### Defect formation energy and outward shift of the neighbours of aluminium vacancies

The table covers 6 aluminium vacancies. Its columns give the defect formation energy and outward shift of the neighbours, computed with SevenNet-0 in SevenNet 0.13.0.

\begin{tabular}{lrrrr}
\hline
crystal & crystal structure & defect & defect formation energy (eV) & mean outward shift of neighbours (Å) \\
\hline
Al2Cu & P-3m1 & Al vacancy, cell of 26 atoms & 0.534 & -0.031 \\
Al4CoNi3 & Im-3m & Al vacancy, cell of 31 atoms & 2.039 & 0.036 \\
AlP & zinc blende & Al vacancy, cell of 53 atoms & 3.092 & -0.274 \\
ZnAl3GaCdO8 & R3m & Al vacancy, cell of 27 atoms & 11.069 & 0.199 \\
LaYAl2O6 & R32 & Al vacancy, cell of 39 atoms & 11.089 & 0.124 \\
NaAlO2 & R-3m & Al vacancy, +1.2\% biaxial strain in the (0001) plane, cell of 27 atoms & 11.371 & 0.199 \\
\hline
\end{tabular}

The defect formation energy ranges from 0.534 eV for the Al vacancy in Al2Cu to 11.371 eV for the Al vacancy in NaAlO2. On the whole, a crystal with a higher defect formation energy also has a larger outward shift of the neighbours. This is a tendency, not a law. Compare the Al vacancy in AlP and the Al vacancy in Al2Cu. The Al vacancy in AlP has the higher defect formation energy, 3.092 eV against 0.534 eV. But its outward shift of the neighbours, -0.274 Å, is smaller than the -0.031 Å of the Al vacancy in Al2Cu. The defects are neutral. Their energies are for atoms exchanged with the pure elements.